Mean nearest-neighbour distance, shear modulus and Poisson's ratio of crystals of space group P6_3/mmc

For 18 crystals of space group P6_3/mmc, the mean nearest-neighbour distance, shear modulus and Poisson's ratio were calculated with PET-MAD-S 1.6 using UPET, and the results are collected below.

| crystal | mean nearest-neighbour distance (Å) | shear modulus (GPa) | Poisson's ratio |
|---|---|---|---|
| MoB2 | 1.9377 | 199.5 | 0.1835 |
| ScAl3C3 | 2.0638 | 133.6 | 0.1621 |
| YN | 2.3201 | 56.9 | 0.3014 |
| Hf4SiC3 | 2.3347 | 122.2 | 0.2277 |
| LiBeAs | 2.4149 | 36.3 | 0.2269 |
| Zr2TiN | 2.4807 | 70.2 | 0.2554 |
| CuAgSi | 2.5493 | 12.3 | 0.4449 |
| NaCuSi | 2.5850 | 16.8 | 0.3325 |
| Hf2AsP | 2.6057 | 81.3 | 0.2557 |
| LiBeSb | 2.6160 | 25.7 | 0.2412 |
| LiBeBi | 2.6764 | 21.2 | 0.2628 |
| Li2MgGa | 2.6812 | 14.0 | 0.3082 |
| Li2MgCd | 2.7405 | 5.7 | 0.4039 |
| Sc2Ga | 2.8672 | 47.3 | 0.2450 |
| BaAgAs | 2.9462 | 32.8 | 0.2323 |
| YMgAg | 2.9629 | 18.4 | 0.3440 |
| NaIn2 | 3.0263 | 19.6 | 0.2470 |
| CsBr | 3.5802 | 3.0 | 0.3430 |

The highest shear modulus belongs to MoB2, and the lowest to CsBr. Crystals with a higher Poisson's ratio mostly have a lower shear modulus. Hf2AsP does not fit this tendency. Its Poisson's ratio is higher than that of BaAgAs (0.2557 against 0.2323), yet its shear modulus is higher (81.3 GPa against 32.8 GPa). YN and LiBeSb are a further exception. YN has the higher Poisson's ratio (0.3014 against 0.2412), yet its shear modulus is higher (56.9 GPa against 25.7 GPa). In the series LiBeAs 36.3 GPa, LiBeSb 25.7 GPa, LiBeBi 21.2 GPa, only one element changes, moving down its group, and the shear modulus goes down at every step. Hf4SiC3 and LiBeAs have nearly the same Poisson's ratio (0.2277 and 0.2269) but clearly different shear moduli (122.2 GPa and 36.3 GPa).